Here we list mean nearest-neighbour distance and density for 10 crystals that contain zirconium. The calculations used MACE-MPA-0 and were run in MACE 0.3.16. The column for mean atomic mass is taken from the formula. No calculation was needed for it.

| crystal | structure | mean nearest-neighbour distance (Å) | density (g/cm³) | mean atomic mass (u) |
|---|---|---|---|---|
| ZrPt | Cmcm | 2.76 | 12.3 | 143.2 |
| LuZr | P-3m1 | 3.23 | 8.5 | 133.1 |
| ZrPtAs2Cl2 | P2/m | 2.52 | 6.1 | 84.5 |
| Zr2Ge2TeO | P4mm | 2.63 | 7.0 | 78.6 |
| ZrTaN2 | P-3m1 | 2.24 | 10.7 | 75.0 |
| ZrHfS4 | P2_1/m | 2.58 | 5.4 | 66.3 |
| Zr2HfNb2C2N3 | Imm2 | 2.24 | 8.6 | 61.3 |
| BaSrZrHfO6 | P4/mmm | 2.26 | 6.6 | 59.1 |
| Sr3ZrMoO7 | I4mm | 2.19 | 5.2 | 46.8 |
| ZrTi3Si4 | Pmmm | 2.62 | 4.7 | 43.4 |

Sorting by mean atomic mass roughly sorts by density too. Crystals with a higher mean atomic mass mostly have a higher density. One exception is ZrPtAs2Cl2. It has a higher mean atomic mass than Zr2HfNb2C2N3 (84.5 u against 61.3 u), but its density is lower (6.1 g/cm³ against 8.6 g/cm³). Although its atoms weigh more, ZrPtAs2Cl2 is less dense than Zr2HfNb2C2N3. Its volume per atom is larger, 23.10 Å³ against 11.89 Å³. Density depends only on mass and volume per atom, so this is the reason. The calculations cannot tell whether each crystal can be made. Some of them are known only from calculations.